Calculated values of formation energy and mean nearest-neighbour distance for crystals of space group P-4m2

The following table collects the calculated formation energy and mean nearest-neighbour distance of 6 crystals of space group P-4m2. The calculations were carried out in VASP at the PBEsol level.

```
crystal     formation energy (eV/atom)  mean nearest-neighbour distance (Å)
SiGeSn2                           0.09                                 2.61
Nb2Co3Ru3                        -0.16                                 2.61
Mn2CoCuSb2                        0.00                                 2.51
NiPd2SiGe2                       -0.37                                 2.49
Al2CuAg2Ir                       -0.07                                 2.49
KLiH2O2                          -1.27                                 1.48
```

A higher formation energy goes, as a rule, with a larger mean nearest-neighbour distance. Of Mn2CoCuSb2 and Nb2Co3Ru3, it is Mn2CoCuSb2 that has the higher formation energy (0.00 eV/atom, against -0.16 eV/atom for Nb2Co3Ru3). Its mean nearest-neighbour distance, however, is smaller: 2.51 Å against 2.61 Å.